Using VASP and PBEsol, we determined the degree of spin polarisation near the Fermi level, maximum atomic spin moment and formation energy of 8 crystals of space group Cmmm. The table summarizes these results.

| crystal | degree of spin polarisation (%) | max. spin moment of an atom (μB) | formation energy (eV/atom) |
|---|---|---|---|
| ZnCuF4 | 100.00 | 0.73 | −1.87 |
| VSnO4 | 99.99 | 1.00 | −2.05 |
| Mn7Co | 72.30 | 2.11 | 0.09 |
| Mn3Zn2Ag | 62.46 | 3.33 | 0.23 |
| HfMnGa2 | 2.83 | 2.60 | −0.27 |
| Co2NiCu | 72.45 | 1.62 | 0.11 |
| CrNi5 | 20.99 | 1.26 | −0.01 |
| Cr4CN3 | 35.43 | 1.81 | −0.36 |

Across the table, the maximum atomic spin moment and the formation energy mostly increased together. Against this tendency, the maximum atomic spin moment of HfMnGa2 (2.60 μB) exceeded that of Co2NiCu (1.62 μB), while the formation energy of HfMnGa2, at −0.27 eV/atom, was lower than that of Co2NiCu, at 0.11 eV/atom. Among these crystals, the formation energy was highest for Mn3Zn2Ag, with 0.23 eV/atom, and lowest for VSnO4, with −2.05 eV/atom.